### Sheets that contain oxygen compared by ionisation energy, electron affinity and minimum direct gap

For 14 sheets that contain oxygen, the following table gives the ionisation energy, electron affinity and minimum direct gap as calculated with r2SCAN+rVV10 in the unnamed plane-wave code.

```
crystal           form  ionisation energy (eV)  electron affinity (eV)  minimum direct gap (eV)
MgH2O2    single layer                     4.8                   0.745                      4.1
PbSeO3    single layer                     6.2                   1.860                      4.5
ZnPb2O3   single layer                     4.4                   2.034                      2.4
CoAuH4O4      2 layers                     3.3                   2.731                      1.2
ZnSn2O3   single layer                     5.3                   2.910                      2.5
Tl2O          2 layers                     5.0                   3.929                      1.1
ZnWO4         3 layers                     7.9                   4.304                      4.0
NbI2O         2 layers                     5.5                   4.402                      1.1
ZnMoO4    single layer                     8.0                   4.617                      3.6
HgSO4     single layer                     7.6                   4.825                      3.0
PdN2O6        2 layers                     7.2                   5.354                      1.9
MgMn2O8       3 layers                     8.7                   6.827                      1.9
V2O5          2 layers                     9.1                   6.880                      2.4
NiO2          2 layers                     8.5                   7.053                      1.8
```

If you sort the crystals by electron affinity, the ionisation energy generally climbs along with it, if not at every single step. Not every crystal fits, though. Tl2O has a larger electron affinity than PbSeO3 (3.929 eV against 1.860 eV), yet a lower ionisation energy (5.0 eV against 6.2 eV). CoAuH4O4 and MgH2O2 also go against the trend: CoAuH4O4 has the larger electron affinity (2.731 eV against 0.745 eV), yet its ionisation energy of 3.3 eV is lower than the 4.8 eV of MgH2O2. Looking down the electron affinity column, the largest value belongs to NiO2 (7.053 eV) and the smallest to MgH2O2 (0.745 eV).